### Crystals with the fluorite structure: density of states at the Fermi level, lattice parameter a and density

For 6 crystals with the fluorite structure, the density of states at the Fermi level, lattice parameter a and density were calculated with PBEsol using SIESTA 5.4.2, and the results are collected in the following table.

```json
[
  {"crystal": "ZrS2", "DOS at the Fermi level (states/eV per atom)": 0.2, "a (Å)": 6.190, "density (g/cm³)": 4.4},
  {"crystal": "RuSi2", "DOS at the Fermi level (states/eV per atom)": 0.9, "a (Å)": 5.648, "density (g/cm³)": 5.8},
  {"crystal": "BiO2", "DOS at the Fermi level (states/eV per atom)": 0.7, "a (Å)": 5.494, "density (g/cm³)": 9.7},
  {"crystal": "CoSi2", "DOS at the Fermi level (states/eV per atom)": 0.3, "a (Å)": 5.330, "density (g/cm³)": 5.0},
  {"crystal": "SbO2", "DOS at the Fermi level (states/eV per atom)": 0.5, "a (Å)": 5.300, "density (g/cm³)": 6.9},
  {"crystal": "PO2", "DOS at the Fermi level (states/eV per atom)": 0.4, "a (Å)": 4.734, "density (g/cm³)": 3.9}
]
```

Of all the entries, ZrS2 shows the lowest density of states at the Fermi level and RuSi2 the highest, with values of 0.2 states/eV per atom and 0.9 states/eV per atom respectively. Crystals with a higher density tend to have a higher density of states at the Fermi level as well, although the relation is not strict. A case that does not fit is that of ZrS2 and PO2. The density is 4.4 g/cm³ for ZrS2 and 3.9 g/cm³ for PO2, and the density of states at the Fermi level is 0.2 states/eV per atom and 0.4 states/eV per atom, so the crystal with the higher density here has the lower density of states at the Fermi level.